Below are the maximum atomic spin moment and density of states near the Fermi level of 7 films with (100) faces, obtained from r2SCAN calculations in VASP 6.6.1. Before these calculations, the geometries were relaxed with LDA.

```
crystal,crystal structure,film,max. spin moment of an atom (μB),DOS within 0.2 eV of the Fermi level (states/eV per atom)
FeCoNi(100),C2/m,11.9 Å,2.676,0.84
Fe2Ni3(100),C2/m,10.6 Å,3.048,0.81
Mn3P2Te(100),–,"8 Å, Te at the surface",3.080,0.46
Fe2CoNi2Pt(100),–,"12 Å, Pt at the surface",2.789,0.67
CoRh(100),Pmmn,7.8 Å,2.187,0.86
V5Se2O8(100),–,"11 Å, Se at the surface",1.385,0.35
Mn3AsP2(100),–,"8 Å, As at the surface",2.832,0.44
```

Among these crystals, the maximum atomic spin moment is largest for Mn3P2Te(100) (3.080 μB) and smallest for V5Se2O8(100) (1.385 μB). Between the density of states near the Fermi level and the maximum atomic spin moment of these crystals there is no clear connection.